The calculated minimum direct gap and volume per atom of a set of crystals that contain nitrogen

Using PBE in VASP 6.6.1, we calculated the minimum direct gap and volume per atom of 11 crystals that contain nitrogen, and the results are collected in the table below. Mean atomic masses come straight from the formulae rather than from the calculations.

```
crystal             mean atomic mass (u)  minimum direct gap (eV)  volume per atom (Å³)
Sr6GaN5 (P6_3/mcm)                    55                    0.308                21.332
TaSbN2O (Fmmm)                        69                    0.426                13.279
Sc3GaN4 (Cmmm)                        33                    0.525                11.161
Sc2InBN4 (Cm)                         34                    0.775                14.385
Y6AlGaN8 (C2/m)                       46                    0.856                13.325
SnH5CI3N2 (Amm2)                      45                    0.876                22.309
Ca2BeN2 (I4/mmm)                      23                    1.081                14.651
Ge5SnN8 (I-4)                         42                    1.178                12.226
MgAl2N2 (R-3m)                        21                    1.733                11.469
ScAlInN3 (Cm)                         38                    1.910                13.529
AlB2N3 (Cmc2_1)                       15                    4.455                 7.329
```

AlB2N3 has the largest minimum direct gap in the table, 4.455 eV, and Sr6GaN5 the smallest minimum direct gap, 0.308 eV. The mean atomic mass and the minimum direct gap pull in opposite directions for most of these crystals, a higher mean atomic mass generally coming with a smaller minimum direct gap. The comparison of SnH5CI3N2 with Sc3GaN4 goes against the trend. With 45 u to 33 u, SnH5CI3N2 has the higher mean atomic mass, but with 0.876 eV to 0.525 eV, its minimum direct gap is the larger of the two. Another pair that goes against the trend is ScAlInN3 and Ca2BeN2. Although ScAlInN3 has a higher mean atomic mass (38 u, against 23 u for Ca2BeN2), its minimum direct gap is larger: 1.910 eV as opposed to 1.081 eV. Among the 4 crystals that contain aluminium, the mean minimum direct gap comes to 2.239 eV, whereas the other crystals average 0.738 eV. Not all of these crystals have necessarily been made, and calculations like these cannot show whether they can be. Some exist only in theory.